For 8 sheets that contain selenium, the table gives the ionisation energy, electron affinity and minimum direct gap as calculated with PBEsol. The calculations were run in GPAW 26.7.0. The crystal structures were relaxed beforehand with a different method, r2SCAN+D3(BJ).

```
crystal             form  ionisation energy (eV)  electron affinity (eV)  minimum direct gap (eV)
ZrPtSn2Se8      2 layers                   5.812                   5.440                    0.416
HfSeS           5 layers                   5.755                   5.243                    0.557
Hf3SeS5         3 layers                   6.176                   5.199                    1.488
BiSbTeSe2   single layer                   5.448                   4.618                    1.173
Pt2SnSe4S2      2 layers                   5.775                   4.517                    1.285
MoTeSe          2 layers                   5.535                   4.425                    1.213
MoSe2           3 layers                   5.128                   4.100                    1.398
WMoSe3S         2 layers                   4.908                   3.767                    1.544
```

The minimum direct gap and the electron affinity mostly move in opposite directions here: when the minimum direct gap is larger, the electron affinity tends to be smaller. Compare Hf3SeS5 and MoTeSe: the minimum direct gap is larger for Hf3SeS5 (1.488 eV, against 1.213 eV), but the electron affinity is larger (5.199 eV, against 4.425 eV). Of all the crystals here, WMoSe3S has the largest minimum direct gap (1.544 eV), while ZrPtSn2Se8 has the smallest (0.416 eV).